Band gap, density and lattice parameter a for a set of crystals with the zinc-blende structure

Listed here are 15 crystals with the zinc-blende structure with their band gap, density and lattice parameter a, calculated with TPSS in VASP.

| crystal | band gap (eV) | density (g/cm³) | a (Å) |
|---|---|---|---|
| NiSb | 0.0 | 6.6 | 5.66 |
| GePb | 0.0 | 7.0 | 6.42 |
| GaSb | 0.0 | 5.4 | 6.17 |
| HgS | 0.0 | 7.1 | 6.01 |
| TiN | 0.0 | 4.2 | 4.60 |
| InP | 0.6 | 4.6 | 5.95 |
| CdTe | 0.8 | 5.5 | 6.61 |
| BP | 1.3 | 3.0 | 4.54 |
| AlSb | 1.3 | 4.1 | 6.21 |
| AlAs | 1.5 | 3.6 | 5.71 |
| GaP | 1.7 | 4.1 | 5.48 |
| AlP | 1.7 | 2.3 | 5.49 |
| MgSe | 2.8 | 3.2 | 5.98 |
| AlN | 3.3 | 3.2 | 4.39 |
| BN | 4.4 | 3.5 | 3.63 |

HgS has the highest density, at 7.1 g/cm³, and AlP the lowest, at 2.3 g/cm³. There is a tendency for the density to decrease as the band gap increases.

An exception is BN. Its band gap is larger than that of AlP (4.4 eV against 1.7 eV), but its density is higher: 3.5 g/cm³ against 2.3 g/cm³. CdTe and TiN are also an exception. CdTe has the larger band gap (0.8 eV against 0.0 eV), yet its density is higher (5.5 g/cm³ against 4.2 g/cm³). The density shows no steady trend down the group (BP 3.0 g/cm³, AlP 2.3 g/cm³, GaP 4.1 g/cm³, InP 4.6 g/cm³).